**Calculated minimum direct gap and mean nearest-neighbour distance of crystals that contain aluminium**

The table lists the minimum direct gap and mean nearest-neighbour distance of 12 crystals that contain aluminium, calculated with PBE+D3(BJ) in CP2K 2026.2.

```
crystal                    minimum direct gap (eV)  mean nearest-neighbour distance (Å)
AlGa2Sb3 (Imm2)                               0.44                               2.6660
Al5SbAs4 (I-4m2)                              1.23                               2.4857
Al2InAs3 (P3m1)                               0.80                               2.4847
AlInAsP (R3m)                                 0.70                               2.4748
GaAlAs2 (Pm)                                  0.91                               2.4588
SrAl2B2Se7 (R32)                              1.85                               2.1296
AlB2SbP2 (P3m1)                               0.64                               2.1171
LaAlO3 (cubic perovskite)                     3.48                               2.0525
AlGaIn2N4 (I-4)                               0.96                               1.9774
Al3InN4 (Cm)                                  2.27                               1.9212
NaAlH4 (I4_1/a)                               4.98                               1.7494
AlPO4 (P3_221)                                5.88                               1.5780
```

Crystals with a larger mean nearest-neighbour distance tend to have a smaller minimum direct gap. Al5SbAs4 runs against this trend: its mean nearest-neighbour distance is larger than that of AlB2SbP2 (2.4857 Å against 2.1171 Å), yet its minimum direct gap is larger (1.23 eV against 0.64 eV). The largest mean nearest-neighbour distance in the table belongs to AlGa2Sb3 (2.6660 Å), the smallest mean nearest-neighbour distance to AlPO4 (1.5780 Å).